# Computed volume per atom and density of states near the Fermi level for crystals of two elements

Here I report calculated volume per atom and density of states near the Fermi level for 8 crystals of two elements. All values come from SCAN calculations carried out in GPAW 26.7.0.

```
crystal  structure  volume per atom (Å³)  DOS within 0.2 eV of the Fermi level (states/eV per atom)
HfC      rock salt                  12.4                                                        0.1
TiC      rock salt                  10.1                                                        0.1
ZrC      rock salt                  13.0                                                        0.1
Ga3Ni2       P-3m1                  13.4                                                        0.2
SiGe     NiAs type                  17.7                                                        0.3
CdTe     rock salt                  27.6                                                        0.4
SnBi     rock salt                  31.0                                                        0.5
TiRh     CsCl type                  14.7                                                        1.3
```

As a rule, though not without exceptions, the crystals with a larger volume per atom are also those whose density of states near the Fermi level is higher. An exception: CdTe has a larger volume per atom than TiRh (27.6 Å³ against 14.7 Å³), yet its density of states near the Fermi level of 0.4 states/eV per atom is lower than the 1.3 states/eV per atom of TiRh. The mean density of states near the Fermi level is 0.1 states/eV per atom for the 3 crystals that contain carbon and 0.5 states/eV per atom for those that do not.